# Table: mean nearest-neighbour distance and formation energy for crystals of space group P-6

For 10 crystals of space group P-6, the mean nearest-neighbour distance and formation energy were computed with PBEsol in GPAW. The table shows them.

```
crystal,mean nearest-neighbour distance (Å),formation energy (eV/atom)
Ni3Mo3SiGe2,2.378,-0.3398
Ta3Ni3SiGe2,2.438,-0.5009
Zr3Co3SiGe2,2.517,-0.7808
TaMoC2,2.105,-0.0029
Hf3Rh3SiGe2,2.559,-0.9729
Ca3Ag3SbAsP,2.791,-0.7566
TaNb2V3C6,2.038,0.0008
Pd3W3SiGe2,2.460,-0.0588
TaWMoP3,2.459,-0.7674
Ta2VP3,2.403,-0.3502
```

The formation energy is highest for TaNb2V3C6 (0.0008 eV/atom) and lowest for Hf3Rh3SiGe2 (−0.9729 eV/atom). In most cases, the crystal with the larger mean nearest-neighbour distance has the lower formation energy. Compare Ca3Ag3SbAsP with Zr3Co3SiGe2: mean nearest-neighbour distance 2.791 Å against 2.517 Å, formation energy −0.7566 eV/atom against −0.7808 eV/atom. The mean nearest-neighbour distance of Ca3Ag3SbAsP is larger, and still its formation energy is higher. The calculations do not establish that all of these crystals can be made. A few of them exist only on paper.